**Crystals of space group P-6m2: density, mean nearest-neighbour distance and effective hole mass**

Below you will find 19 crystals of space group P-6m2, each with its density, mean nearest-neighbour distance and effective hole mass. These numbers were calculated, not measured: the method is rev-vdW-DF2, and the program is VASP.

```
crystal     density (g/cm³)  mean nearest-neighbour distance (Å)  hole mass (mₑ)
B4AsN3                 2.92                                1.625            0.07
GaB5P3N3               2.71                                1.752            0.19
AlB5P3N3               2.32                                1.743            0.20
Al2TeSe                3.83                                2.565            0.33
AlSe                   3.51                                2.467            0.40
AlGa2BN4               3.41                                1.767            0.51
AlGaB2N4               3.09                                1.681            0.54
AlB3PN3                2.10                                1.787            0.55
WMo3O8                 7.23                                2.040            0.56
W2Te3Se                9.50                                2.691            0.60
WMoS4                  6.31                                2.413            0.73
WSeS                   8.48                                2.482            0.77
WMo3S8                 5.64                                2.411            0.79
Ga2PBr                 3.48                                2.537            0.84
MoTeSe                 7.35                                2.638            0.98
Ge3SnI8                4.73                                3.101            1.13
WMo3Te6Se2             8.01                                2.674            1.47
Ge3SnBr8               4.13                                2.902            1.71
Ge3SnCl8               3.01                                2.758            2.30
```

The largest effective hole mass belongs to Ge3SnCl8 (2.30 mₑ), and the smallest to B4AsN3 (0.07 mₑ). There is a tendency here: a larger mean nearest-neighbour distance usually goes along with a larger effective hole mass. Al2TeSe and WMo3O8 go against this. With 2.565 Å, Al2TeSe has the larger mean nearest-neighbour distance (for WMo3O8 it is 2.040 Å), but the effective hole mass of Al2TeSe, 0.33 mₑ, is smaller than that of WMo3O8, 0.56 mₑ. We can split the table into two groups: 3 crystals that contain germanium, with a mean effective hole mass of 1.71 mₑ, and the rest, with a mean of 0.60 mₑ. In the series Ge3SnCl8 2.30 mₑ, Ge3SnBr8 1.71 mₑ, Ge3SnI8 1.13 mₑ, one element moves down its group step by step, and the effective hole mass decreases with each step. Keep in mind that calculations like these don't tell us whether all of these crystals can actually be made. Some of them exist only on paper.